The table lists mean nearest-neighbour distance, surface energy, density of states near the Fermi level and work function for 9 films with (0001) faces. All values were obtained from PBE calculations in VASP 6.6.1.

\begin{tabular}{lrrrrrr}
\hline
crystal & crystal structure & film & mean nearest-neighbour distance (Å) & surface energy (J/m²) & DOS within 0.2 eV of the Fermi level (states/eV per atom) & work function (eV) \\
\hline
Rh3Mo(0001) & P6\_3/mmc & 6.6 Å & 2.64 & 2.35 & 1.49 & 5.146 \\
NbC(0001) & P6\_3/mmc & 11.1 Å & 2.13 & 1.81 & 0.63 & 3.586 \\
AlCo2Si2(0001) & P-3m1 & 9.3 Å & 2.32 & 1.60 & 0.28 & 4.836 \\
Ti2O3(0001) & R-3c & 9.3 Å & 1.95 & 1.54 & 1.05 & 3.192 \\
Al3Pd2(0001) & P-3m1 & 10.4 Å & 2.55 & 1.42 & 0.23 & 4.018 \\
ZnIr2Si2(0001) & P-3m1 & 5.5 Å & 2.43 & 1.21 & 0.30 & 5.049 \\
Mg3Au(0001) & P6\_3/mmc & 8.5 Å & 2.79 & 0.84 & 0.39 & 3.215 \\
Al3In(0001) & P6\_3/mmc & 12.8 Å & 2.87 & 0.50 & 0.47 & 3.950 \\
In(0001) & P6\_3/mmc & 8.3 Å & 3.35 & 0.29 & 0.57 & 3.918 \\
\hline
\end{tabular}

The largest mean nearest-neighbour distance in the table belongs to In(0001) (3.35 Å), the smallest to Ti2O3(0001) (1.95 Å). The data show a tendency for surface energy to be lower where mean nearest-neighbour distance is larger. This does not hold for Rh3Mo(0001) and Ti2O3(0001): Rh3Mo(0001) has the larger mean nearest-neighbour distance (2.64 Å against 1.95 Å), but its surface energy is higher (2.35 J/m² against 1.54 J/m²).